Table of crystals of space group I4_1/amd that contain oxygen with their mean nearest-neighbour distance, density and formation energy

Calculations with SevenNet-0, run in SevenNet 0.13.0, provide the mean nearest-neighbour distance, density and formation energy of the 11 crystals of space group I4_1/amd that contain oxygen in the table below.

| crystal | mean nearest-neighbour distance (Å) | density (g/cm³) | formation energy (eV/atom) |
|---|---|---|---|
| YPO4 | 1.6856 | 4.1 | -3.07 |
| BaAg2O2 | 2.2091 | 6.6 | -1.18 |
| PaYO4 | 2.3142 | 8.1 | -3.74 |
| MgZnO2 | 2.1263 | 5.1 | -2.04 |
| ZnSnO2 | 2.0828 | 6.6 | -1.00 |
| ScPO4 | 1.6573 | 3.6 | -2.94 |
| ZrSnO4 | 1.9890 | 5.5 | -2.30 |
| ZrO2 | 2.0993 | 4.6 | -3.36 |
| NdAgO2 | 2.4101 | 7.3 | -2.08 |
| TaBiO4 | 1.9518 | 7.8 | -2.16 |
| LaPO4 | 1.7151 | 4.6 | -3.07 |

- The mean nearest-neighbour distance and the density tend to rise together: a larger mean nearest-neighbour distance usually comes with a higher density.
- The tendency does not hold for MgZnO2 and TaBiO4. Although MgZnO2 has a larger mean nearest-neighbour distance (2.1263 Å against 1.9518 Å), its density is lower than that of TaBiO4 (5.1 g/cm³ against 7.8 g/cm³).
- When one element moves down its group and the rest stays the same, the density increases each time: ScPO4 3.6 g/cm³, YPO4 4.1 g/cm³, LaPO4 4.6 g/cm³.
- The lowest density belongs to ScPO4 (3.6 g/cm³), the highest density to PaYO4 (8.1 g/cm³).
- A similar mean nearest-neighbour distance, 2.0828 Å for ZnSnO2 and 2.0993 Å for ZrO2, does not bring a similar density. The values are 6.6 g/cm³ and 4.6 g/cm³.